Calculated lattice parameter a, band gap on the k-point mesh, maximum atomic spin moment and formation energy of crystals of space group P4mm that contain oxygen

For 8 crystals of space group P4mm that contain oxygen, the lattice parameter a, band gap on the k-point mesh, maximum atomic spin moment and formation energy below were calculated with PBE+U using VASP. Zero stands for any gap under 0.1 eV.

| crystal | a (Å) | gap on the k-point mesh (eV) | max. spin moment of an atom (μB) | formation energy (eV/atom) |
|---|---|---|---|---|
| La3GdBr4O4 | 4.04 | 3.96 | 6.84 | -3.382 |
| La3YMn2O8 | 4.11 | 1.13 | 4.47 | -3.245 |
| NaTi2FeO6 | 5.37 | 1.82 | 4.19 | -2.684 |
| NaMn2SbO6 | 5.34 | 0.00 | 3.22 | -1.716 |
| NaCo2BiO6 | 5.19 | 0.52 | 3.00 | -1.294 |
| NaTi2CoO6 | 5.46 | 1.57 | 1.84 | -2.664 |
| NaV2SbO6 | 5.34 | 2.21 | 1.05 | -2.267 |
| KV2BiO6 | 5.41 | 2.00 | 1.03 | -2.249 |

NaTi2CoO6 has the largest lattice parameter a in the table (5.46 Å), La3GdBr4O4 the smallest lattice parameter a (4.04 Å). As a rule, the lattice parameter a is smaller where the maximum atomic spin moment is larger. NaTi2FeO6 is an exception: its maximum atomic spin moment is larger than that of NaCo2BiO6 (4.19 μB against 3.00 μB), yet its lattice parameter a is larger (5.37 Å against 5.19 Å). Mean lattice parameter a: 5.34 Å for the 5 crystals that contain sodium, 4.52 Å for the rest.